For 17 crystals that contain phosphorus we have calculated the maximum zone-centre phonon frequency without LO shift and formation energy with PBEsol, using Quantum ESPRESSO, and the results are collected in the following table. The mean atomic mass listed in the table follows from the formula of each crystal and does not depend on the calculations.

| crystal | structure | max. phonon at Γ, no LO shift (cm⁻¹) | mean atomic mass (u) | formation energy (eV/atom) |
|---|---|---|---|---|
| Li2P2C | I4/mmm | 1233.92 | 17.57 | 0.04 |
| Al2PN | P-4m2 | 531.37 | 24.74 | -0.75 |
| Al3P2N | Imm2 | 655.45 | 26.15 | -0.73 |
| AlP | wurtzite | 434.02 | 28.98 | -0.57 |
| AlGa2AsP2 | I-4m2 | 430.74 | 50.55 | -0.42 |
| AlGaInP3 | Imm2 | 427.07 | 50.74 | -0.38 |
| Ga2InP3 | P3m1 | 369.00 | 57.86 | -0.31 |
| AlPSe4 | I-4 | 423.03 | 62.31 | -0.35 |
| GaIn2P3 | I-4m2 | 341.55 | 65.38 | -0.25 |
| Ga4SbAs2P | Pmm2 | 349.89 | 72.68 | -0.26 |
| Ga2InSbP2 | I-4m2 | 328.99 | 73.00 | -0.20 |
| AlInSbP | Pmm2 | 369.11 | 73.63 | -0.18 |
| LiHgP | half-Heusler | 267.38 | 79.50 | -0.33 |
| AlGaBiP | P3m1 | 363.15 | 84.16 | -0.11 |
| GaInSbP | Pmm2 | 300.77 | 84.32 | -0.13 |
| PtP2 | Pa-3 | 497.70 | 85.68 | -0.79 |
| GaTlAsP | R3m | 333.12 | 95.00 | -0.05 |

On the whole, crystals with a higher maximum zone-centre phonon frequency without LO shift tend to have a lower mean atomic mass, although the trend is not without exceptions. The tendency does not hold for PtP2 and GaIn2P3. With a higher maximum zone-centre phonon frequency without LO shift (497.70 cm⁻¹ against 341.55 cm⁻¹), PtP2 still has a higher mean atomic mass (85.68 u against 65.38 u). The maximum zone-centre phonon frequency without LO shift is highest for Li2P2C, where it reaches 1233.92 cm⁻¹, and lowest for LiHgP, where it comes to 267.38 cm⁻¹.